Band gap and bulk modulus in crystals of space group I4/mmm

This table covers 6 crystals of space group I4/mmm. Its columns give the band gap and bulk modulus. The numbers come from r2SCAN calculations run in the unnamed code. Note the mean atomic mass in the table. It depends only on the formula and is not a calculation result.

```
crystal  mean atomic mass (u)  band gap (eV)  bulk modulus (GPa)
Ta2O5                    63.1            2.1                 152
Rb2NiO2                  52.3            1.8                  29
As                       74.9            0.0                  74
MoGe2                    80.4            0.0                 176
ScAg2                    86.9            0.0                  98
PbF4                     56.6            2.7                  26
```

A pattern appears when we sort by bulk modulus. As the bulk modulus becomes higher, the mean atomic mass mostly becomes higher. Some crystals may break the pattern. Take Ta2O5 and As as a counterexample. Their bulk modulus values are 152 GPa and 74 GPa. Their mean atomic mass values are 63.1 u and 74.9 u. So Ta2O5 has the higher bulk modulus, but its mean atomic mass is lower. Which crystal has the highest bulk modulus? The answer is MoGe2, with 176 GPa. The lowest bulk modulus is found for PbF4, with 26 GPa.